## Calculated volume per atom, formation energy and density of crystals of three elements

Below are 12 crystals of three elements with their volume per atom, formation energy and density, all computed with SevenNet-0 using SevenNet 0.13.0.

```
crystal    structure  volume per atom (Å³)  formation energy (eV/atom)  density (g/cm³)
HfGeO4          Pnc2                 10.93                     -2.5718            7.976
Si3SnO8         C2/m                  9.07                     -2.3056            5.050
Li2SeO4         Cmcm                 11.35                     -1.4239            3.277
KTe2O6         Fd-3m                 16.01                     -1.2045            4.498
LiBiI4          Imma                 41.54                     -0.8767            4.821
Si5GeN8         R-3m                  8.74                     -0.7764            4.414
Ti2Co12P7        P-6                 11.29                     -0.7657            7.139
Fe3NiB4       Pmn2_1                  7.95                     -0.3845            7.036
Ca2Hg3Ge        R-3m                 25.36                     -0.3613            8.233
FeNiB2          Amm2                  7.98                     -0.3106            7.086
Mg2MnB6         C2/m                  8.36                     -0.2750            3.716
Si4Ge3C         P3m1                 18.60                      0.2311            3.819
```

The table shows no clear relation between volume per atom and formation energy. The 4 crystals that contain oxygen have a mean formation energy of -1.8764 eV/atom, the others one of -0.4399 eV/atom. The highest formation energy belongs to Si4Ge3C, at 0.2311 eV/atom, and the lowest formation energy to HfGeO4, at -2.5718 eV/atom.